## Results for crystals of two elements: mean nearest-neighbour distance and density of states near the Fermi level

For 13 crystals of two elements, the mean nearest-neighbour distance and density of states near the Fermi level were calculated with r2SCAN+D3(BJ) using the unnamed plane-wave code, and the results are collected in the table below. The calculations do not produce the mean atomic mass, which is determined by the formula of each crystal.

| crystal | structure | mean nearest-neighbour distance (Å) | mean atomic mass (u) | DOS within 0.2 eV of the Fermi level (states/eV per atom) |
|---|---|---|---|---|
| KP3 | I4/mcm | 2.48 | 33 | 2.5 |
| Al5Mo | R32 | 2.70 | 38 | 0.2 |
| TeO2 | Aea2 | 1.90 | 53 | 0.0 |
| NiSe2 | P6_3mc | 2.37 | 72 | 0.4 |
| IrO2 | fluorite | 2.12 | 75 | 0.5 |
| IrO2 | I4_1/amd | 1.97 | 75 | 0.6 |
| RuSe2 | rutile | 2.43 | 86 | 0.4 |
| In3Cu2 | C2/m | 2.71 | 94 | 0.3 |
| CuTe | Pmmn | 2.58 | 96 | 0.4 |
| NbRh | P4/mmm | 2.77 | 98 | 0.8 |
| Ru3Mo | P6_3/mmc | 2.67 | 100 | 0.9 |
| NbTe2 | P6_3/mmc | 2.80 | 116 | 1.0 |
| AgAu3 | I4/mmm | 2.89 | 175 | 0.3 |

The largest mean nearest-neighbour distance in the table belongs to AgAu3, at 2.89 Å, and the smallest to TeO2, at 1.90 Å. On the whole, the mean atomic mass tends to rise with the mean nearest-neighbour distance.

Compare KP3 with IrO2 (I4_1/amd): the former has the larger mean nearest-neighbour distance, at 2.48 Å against 1.97 Å, but its mean atomic mass of 33 u is lower than the 75 u of IrO2 (I4_1/amd). Another such case is Al5Mo. Its mean nearest-neighbour distance is larger than that of RuSe2 (2.70 Å and 2.43 Å respectively), yet its mean atomic mass is lower (38 u as opposed to 86 u). Although the mean nearest-neighbour distance of Al5Mo (2.70 Å) is close to that of Ru3Mo (2.67 Å), their mean atomic mass differs markedly: 38 u against 100 u.